**Mean nearest-neighbour distance and formation energy in a set of crystals that contain selenium**

The table below gives the mean nearest-neighbour distance and formation energy of 10 crystals that contain selenium, calculated with PBE+D3(BJ) in the unnamed code.

| crystal | structure | mean nearest-neighbour distance (Å) | formation energy (eV/atom) |
|---|---|---|---|
| WMoSe6 | P4cc | 2.35 | -0.073 |
| Ga8Se5S3 | Pm | 2.40 | -0.620 |
| VWSe2S2 | P3m1 | 2.42 | -0.802 |
| V2Se3S | P-3m1 | 2.43 | -0.769 |
| Re2W2Se5S3 | P3m1 | 2.48 | -0.459 |
| Li2Ga2TeSe3 | P3m1 | 2.48 | -0.476 |
| TaSnSe2S2 | P3m1 | 2.58 | -0.546 |
| HfSe2 | P2_1/c | 2.67 | -1.219 |
| CdSe | NiAs type | 2.84 | -0.466 |
| Bi6Sb2Te10SeS | P1 | 2.98 | -0.218 |

No clear relationship between the mean nearest-neighbour distance and the formation energy emerges from this table. At -0.073 eV/atom, the formation energy of WMoSe6 exceeds that of every other entry, and at -1.219 eV/atom, the formation energy of HfSe2 is below all the rest.